For each of 8 crystals of space group I-4m2, the table gives the elastic constant C13 and refractive index as calculated with PBEsol in VASP.

| crystal | C13 (GPa) | long-wavelength refractive index |
|---|---|---|
| AlGa2P3 | 62.2 | 3.1 |
| ScNbSiGeO8 | 148.1 | 2.2 |
| LuTaO4 | 128.5 | 2.1 |
| HfGe2SnO8 | 137.0 | 2.1 |
| CaZn2O3 | 107.2 | 2.1 |
| Hf2SiGeO8 | 148.8 | 2.0 |
| SnSiO4 | 145.4 | 1.9 |
| CsGaF4 | 12.2 | 1.4 |

Of the crystals listed, AlGa2P3 has the highest refractive index (3.1) and CsGaF4 the lowest (1.4). Sorting by elastic constant C13 does not bring the values of refractive index into any recognizable order.